# Notes on films that contain platinum: work function and surface energy

Below are 12 films that contain platinum. For each, the work function and surface energy were calculated with PBEsol, using CP2K.

| crystal | crystal structure | film | work function (eV) | surface energy (J/m²) |
|---|---|---|---|---|
| Fe3Pt(111) | Cu3Au type | 8.5 Å | 4.76 | 2.34 |
| Co3Pt(111) | Cu3Au type | 8.3 Å | 4.84 | 2.27 |
| PtIrGe2(010) | Pmn2_1 | 11.0 Å | 4.90 | 2.21 |
| HfPtGe(110) | half-Heusler | 6.5 Å | 4.46 | 2.21 |
| PdPtSi(10-10) | P-62m | 16.7 Å | 4.94 | 1.97 |
| Cu3AgPt2(010) | Amm2 | 5.5 Å | 5.08 | 1.87 |
| Zn2PdPt(010) | Cmcm | 8.1 Å | 4.69 | 1.76 |
| NiPtSiGe(100) | Pmn2_1 | 7.0 Å | 4.71 | 1.69 |
| Pt2SiGe(001) | P2_1/c | 11.0 Å | 4.94 | 1.51 |
| Pt2Se3S(010) | Cm | 5.6 Å | 5.44 | 1.07 |
| PdPtGe2(100) | Pmn2_1 | 3.6 Å | 4.89 | 1.00 |
| SrPtGe3(100) | I4mm | 9.0 Å | 4.17 | 0.84 |

At the top of the range lies Pt2Se3S(010), with a work function of 5.44 eV. At the bottom lies SrPtGe3(100), with 4.17 eV. The table gives no sign of a clear link between the work function and the surface energy. The crystals PtIrGe2(010) and Pt2SiGe(001) have almost equal work function (4.90 eV and 4.94 eV). Yet their surface energy is clearly different (2.21 J/m² and 1.51 J/m²).